What follows is a table of 18 crystals of space group R32 together with their density and volume per atom. The values are not measured but calculated, using CHGNet 0.3.0 as implemented in the chgnet package. The mean atomic mass is listed alongside the calculated values, although it follows simply from the composition given by the formula.

```
crystal,mean atomic mass (u),density (g/cm³),volume per atom (Å³)
Nb3Ga2W3,121.21,12.055,16.70
TaInO3,68.75,7.523,15.18
Ni3Se2,66.80,7.293,15.21
LaRu2BiO6,64.60,8.479,12.65
Cr3Mo3Si2,62.50,7.759,13.38
BaLaSn2O6,60.97,6.786,14.92
CdSnO3,55.82,6.879,13.48
LaTi2BiO6,53.96,7.186,12.47
Ti2SnPbO6,51.76,6.956,12.36
NbInO3,51.14,5.589,15.20
LaYAl2S6,47.41,3.892,20.23
GaInO3,46.51,6.649,11.62
LaSc2SbO6,44.66,5.601,13.24
VInO3,42.75,5.902,12.03
GaFeO3,34.71,5.580,10.33
ScGaO3,32.54,4.911,11.00
Ca6Ti2CoNiO12,29.36,3.971,12.27
MgAl2SnO6,29.30,4.923,9.88
```

The mean atomic mass and the volume per atom tend to go together: where the mean atomic mass is higher, the volume per atom is mostly larger as well. The tendency does not hold everywhere. Compared with LaYAl2S6, LaRu2BiO6 has the higher mean atomic mass (64.60 u against 47.41 u) but a volume per atom that is smaller, 12.65 Å³ against 20.23 Å³.

Another departure occurs between Cr3Mo3Si2 and NbInO3. Here Cr3Mo3Si2 combines the higher mean atomic mass, 62.50 u as against 51.14 u, with a volume per atom of 13.38 Å³ that is smaller than that of NbInO3 (15.20 Å³). Moving down a group of the periodic table, with all else kept the same, the volume per atom does not change in one direction: VInO3 12.03 Å³, NbInO3 15.20 Å³, TaInO3 15.18 Å³. Of the crystals listed, LaYAl2S6 has the largest volume per atom, 20.23 Å³, and MgAl2SnO6 the smallest, at 9.88 Å³.